### Calculated change in volume per atom, substitution energy and distance to the site's neighbours of aluminium-doped crystals that contain germanium

Listed here are 9 aluminium-doped crystals that contain germanium together with their change in volume per atom, substitution energy and distance to the site's neighbours, as calculated in UPET 0.3.1 at the PET-OMat-S level.

| crystal | crystal structure | defect | change in volume (%) | substitution energy (eV) | mean distance to neighbours (Å) |
|---|---|---|---|---|---|
| Nb3Ge | Pm-3n | Al-doped, cell of 32 atoms | 0.3 | 0.44 | 2.90 |
| Ac4LiHgGe2 | R-3m | Al-doped, cell of 32 atoms | −0.2 | 0.38 | 3.32 |
| SiGe | Cm | Al-doped, cell of 30 atoms | 0.8 | 0.26 | 2.47 |
| Ge7Sn | P3m1 | Al-doped, cell of 32 atoms | −1.7 | −0.10 | 2.48 |
| Si3Ge4Sn | P3m1 | Al-doped, cell of 32 atoms | −1.5 | −0.31 | 2.45 |
| Zn3Si2GeN6 | P31m | Al-doped, cell of 36 atoms | 0.3 | −0.47 | 1.93 |
| Cu2HgGeS4 | I-42m | Al-doped, +1.5% biaxial strain in the (001) plane, cell of 32 atoms | −0.6 | −1.28 | 2.33 |
| Pt2Ge | P-62m | Al-doped, cell of 27 atoms | −0.4 | −1.37 | 2.58 |
| ZrTiGe2O8 | Immm | Al-doped, cell of 36 atoms | −0.1 | −2.02 | 1.96 |

Al-doped Ac4LiHgGe2 has the largest distance to the site's neighbours in the table, at 3.32 Å, while Al-doped Zn3Si2GeN6 has the smallest, at 1.93 Å. Where the substitution energy is higher, the distance to the site's neighbours is usually larger too, although the relation is not strict. Al-doped Si3Ge4Sn and Al-doped Pt2Ge run against this trend. The substitution energy of Al-doped Si3Ge4Sn is higher (−0.31 eV versus −1.37 eV), while its distance to the site's neighbours is smaller (2.45 Å versus 2.58 Å).